Films with (11-20) faces that contain copper: calculated density of states near the Fermi level and surface energy

Listed below are density of states near the Fermi level and surface energy for 14 films with (11-20) faces that contain copper. None of the values is measured, since all come from PBE calculations in VASP 6.6.1.

```
crystal           crystal structure    film  DOS within 0.2 eV of the Fermi level (states/eV per atom)  surface energy (J/m²)
CuBi(11-20)               NiAs type   4.4 Å                                                       0.32                    0.4
Al3Cu(11-20)                   R-3m   4.3 Å                                                       0.41                    1.0
AlCu(11-20)                    R-3m   8.3 Å                                                       0.43                    1.1
CuSi2P3(11-20)                 P3m1   7.5 Å                                                       0.50                    0.5
Ga3CoCu(11-20)                 P3m1   6.2 Å                                                       0.54                    1.1
Cu2TeSe(11-20)                P-6m2  10.1 Å                                                       0.61                    0.2
Cu3AgPt(11-20)                  R3m   4.1 Å                                                       0.65                    1.4
Ni3CuSn2(11-20)               P-6m2   6.5 Å                                                       0.72                    0.9
Al2Ni3Cu3(11-20)               R-3m   4.1 Å                                                       0.75                    1.6
TaCu(11-20)                    R-3m   9.8 Å                                                       0.81                    1.9
LaCuAg(11-20)                 P-6m2  11.5 Å                                                       0.93                    1.0
Co2Ni3Cu2(11-20)                R3m   5.0 Å                                                       1.28                    2.1
CuPt(11-20)                    R-3m   4.1 Å                                                       1.28                    1.9
Ni2Cu(11-20)              CdI2 type   6.3 Å                                                       1.41                    2.0
```

The surface energy ranges from 0.2 J/m² for Cu2TeSe(11-20) to 2.1 J/m² for Co2Ni3Cu2(11-20). Where the density of states near the Fermi level is higher, the surface energy is usually higher as well.

The trend does not hold for Cu2TeSe(11-20) relative to Al3Cu(11-20). The density of states near the Fermi level is higher for Cu2TeSe(11-20) (0.61 states/eV per atom) than for Al3Cu(11-20) (0.41 states/eV per atom). The surface energy of Cu2TeSe(11-20) (0.2 J/m²) is nonetheless lower than that of Al3Cu(11-20) (1.0 J/m²). Crystals that contain nickel number 4 in this table. Their mean surface energy is 1.7 J/m², compared with 1.1 J/m² for the others.